# Computed distance to the site's neighbours, density of states near the Fermi level and change in volume per atom for hafnium-doped crystals

The table lists the distance to the site's neighbours, density of states near the Fermi level and change in volume per atom of 6 hafnium-doped crystals, calculated with SG4 in VASP.

```
crystal   crystal structure                      defect  mean distance to neighbours (Å)  DOS within 0.4 eV of the Fermi level (states/eV per atom)  change in volume (%)
Nb3Si                 Pm-3n  Hf-doped, cell of 32 atoms                             2.97                                                       1.06                   0.7
Sc2C              CdI2 type  Hf-doped, cell of 27 atoms                             2.20                                                       0.82                  −0.7
TaCo3            Cu3Au type  Hf-doped, cell of 32 atoms                             2.57                                                       1.13                   0.5
TiCo2           cubic Laves  Hf-doped, cell of 24 atoms                             2.79                                                       1.38                   1.3
Zr5Ga2C3               R-3m  Hf-doped, cell of 30 atoms                             2.35                                                       0.34                  −0.2
ZrNi2Si2             I4/mmm  Hf-doped, cell of 25 atoms                             2.96                                                       0.60                  −0.3
```

A higher density of states near the Fermi level mostly goes with a larger change in volume per atom. The trend does not hold for Hf-doped Sc2C and Hf-doped Zr5Ga2C3. Although the density of states near the Fermi level of Hf-doped Sc2C is higher (0.82 states/eV per atom versus 0.34 states/eV per atom), its change in volume per atom, −0.7 %, is smaller than that of Hf-doped Zr5Ga2C3, −0.2 %. With 1.38 states/eV per atom, Hf-doped TiCo2 shows the highest density of states near the Fermi level. Hf-doped Zr5Ga2C3 shows the lowest, with 0.34 states/eV per atom.